# Crystals of space group P-3m1, calculated elastic constant C13, mean nearest-neighbour distance and elastic constant C12

This table holds calculated elastic constant C13, mean nearest-neighbour distance and elastic constant C12 of 9 crystals of space group P-3m1. Method: MACE-MPA-0+D3(BJ), program: MACE.

| crystal | C13 (GPa) | mean nearest-neighbour distance (Å) | C12 (GPa) |
|---|---|---|---|
| GeSn4Se10 | 10.6 | 2.69 | 30 |
| Mg2In2Te2S3 | 13.2 | 2.57 | 28 |
| Mg2Ga2Te2S3 | 14.4 | 2.43 | 38 |
| Mg2Al2Te2S3 | 15.1 | 2.42 | 34 |
| Sc2GaInS6 | 32.2 | 2.51 | 106 |
| ZnH2O2 | 33.2 | 1.21 | 71 |
| SrCa2S3 | 38.5 | 2.86 | 30 |
| K3TaSb2O9 | 93.3 | 2.16 | 80 |
| Ba2Ti3PbO9 | 101.7 | 2.16 | 111 |

Crystals with a higher elastic constant C12 mostly have a smaller mean nearest-neighbour distance. Compare Sc2GaInS6 and Mg2Al2Te2S3: the elastic constant C12 is higher for Sc2GaInS6 (106 GPa, against 34 GPa), but the mean nearest-neighbour distance is larger (2.51 Å, against 2.42 Å).